For 11 crystals of space group Pmm2 that contain nitrogen, the table gives the density and lattice parameter a as calculated with PBE+D3(BJ) in Quantum ESPRESSO.

| crystal | density (g/cm³) | a (Å) |
|---|---|---|
| AlB7N8 | 2.29 | 2.5754 |
| AlB3P2N2 | 2.35 | 3.0188 |
| GaB3P2N2 | 2.95 | 3.0330 |
| GaB3PN3 | 3.08 | 2.8067 |
| B7SbN8 | 3.20 | 2.6169 |
| B3SbN4 | 3.31 | 2.6376 |
| InB3P2N2 | 3.44 | 3.1126 |
| AlGaB2N4 | 3.69 | 2.9389 |
| AlGaP2N4 | 4.04 | 3.3471 |
| Ga3AlN4 | 4.81 | 3.2052 |
| AlIn3N4 | 6.24 | 3.4804 |

In the table, the highest density belongs to AlIn3N4 (6.24 g/cm³) and the lowest density to AlB7N8 (2.29 g/cm³). In general, the lattice parameter a is larger for crystals whose density is higher. Compared with AlB3P2N2, B7SbN8 has the higher density (3.20 g/cm³ against 2.35 g/cm³), yet its lattice parameter a is smaller, at 2.6169 Å against 3.0188 Å. The density grows at each step along AlB3P2N2 2.35 g/cm³, GaB3P2N2 2.95 g/cm³, InB3P2N2 3.44 g/cm³, in which one element moves down its group.